Lattice parameter a, maximum zone-centre phonon frequency without LO shift and elastic constant C11 across crystals of space group P-42_1m

Take 7 crystals of space group P-42_1m. Their lattice parameter a, maximum zone-centre phonon frequency without LO shift and elastic constant C11, as listed below, were obtained from PET-OMat-S calculations in UPET. The mean atomic mass needs no calculation of this kind. You can read it off the formula.

| crystal | mean atomic mass (u) | a (Å) | max. phonon at Γ, no LO shift (cm⁻¹) | C11 (GPa) |
|---|---|---|---|---|
| RuWO4 | 58.2 | 4.847 | 773.47 | 325 |
| HfTaO4 | 70.6 | 4.875 | 637.31 | 287 |
| TaNbO4 | 56.3 | 4.930 | 724.73 | 285 |
| HfVO4 | 48.9 | 4.705 | 775.71 | 285 |
| NaSi5 | 27.2 | 5.363 | 506.07 | 133 |
| NaGe5 | 64.4 | 5.677 | 268.87 | 85 |
| Ag3Se2 | 96.3 | 7.060 | 167.00 | 68 |

In the table, RuWO4 has the highest elastic constant C11. That value is 325 GPa. At the other end sits Ag3Se2, with 68 GPa. Put the elastic constant C11 next to the lattice parameter a. Where the elastic constant C11 is higher, the lattice parameter a is mostly smaller. Compare HfTaO4 with HfVO4. The elastic constant C11 is 287 GPa for HfTaO4 and 285 GPa for HfVO4. The lattice parameter a is 4.875 Å for HfTaO4 and 4.705 Å for HfVO4. So here the trend breaks, since the lattice parameter a of HfTaO4 is larger. Now split the table. 4 crystals contain oxygen. Their mean elastic constant C11 is 296 GPa. The others average 95 GPa.